The data cover 8 lead-doped crystals. For each one the table gives the distance to the site's neighbours and change in volume per atom. We calculated them with PBEsol, using GPAW.

| crystal | crystal structure | defect | mean distance to neighbours (Å) | change in volume (%) |
|---|---|---|---|---|
| AlGa | R-3m | Pb-doped, cell of 50 atoms | 3.024 | 2.0 |
| Ga3In2As5 | R3m | Pb-doped, cell of 30 atoms | 2.713 | 1.5 |
| SrSi2 | P4_132 | Pb-doped, cell of 24 atoms | 2.679 | 3.5 |
| FeAs2 | Pnnm | Pb-doped, cell of 24 atoms | 2.588 | 3.0 |
| SnS | rock salt | Pb-doped, cell of 32 atoms | 2.916 | 0.6 |
| Al5As4P | I-4m2 | Pb-doped, cell of 50 atoms | 2.746 | 1.6 |
| CuRhO2 | R-3m | Pb-doped, cell of 28 atoms | 2.351 | 4.9 |
| Ga5SbAs4 | R3m | Pb-doped, cell of 30 atoms | 2.735 | 2.7 |

Crystals with a larger change in volume per atom mostly have a smaller distance to the site's neighbours. There are exceptions. The trend does not hold for Pb-doped AlGa and Pb-doped Ga3In2As5. Change in volume per atom: 2.0 % for Pb-doped AlGa, 1.5 % for Pb-doped Ga3In2As5. Distance to the site's neighbours: 3.024 Å for Pb-doped AlGa, 2.713 Å for Pb-doped Ga3In2As5. So Pb-doped AlGa has the larger change in volume per atom, but its distance to the site's neighbours is larger. Pb-doped CuRhO2 has the largest change in volume per atom in the table, 4.9 %. Pb-doped SnS has the smallest change in volume per atom, 0.6 %.